Lattice parameter a and density of crystals of space group P4/nmm that contain silicon

We calculated the lattice parameter a and density of 9 crystals of space group P4/nmm that contain silicon with SevenNet-0, using SevenNet 0.13.0. The table collects the results. Mean atomic mass comes straight from the formula, not from the calculations.

| crystal | a (Å) | density (g/cm³) | mean atomic mass (u) |
|---|---|---|---|
| SmZnSi | 4.196 | 6.7 | 81 |
| TaWSi4 | 3.265 | 9.2 | 80 |
| PdSi | 3.383 | 7.7 | 67 |
| Mn2Al2SiGe | 3.879 | 5.1 | 44 |
| CoNiSi4 | 3.825 | 4.9 | 38 |
| TiMnCo4Si2 | 4.048 | 7.2 | 49 |
| MnAlSi | 3.810 | 4.4 | 37 |
| CoSiGe | 3.800 | 6.3 | 53 |
| LaRuSi | 4.265 | 6.9 | 89 |

The lattice parameter a ranges from 3.265 Å for TaWSi4 up to 4.265 Å for LaRuSi. Between the mean atomic mass and the lattice parameter a there is no clear pattern here.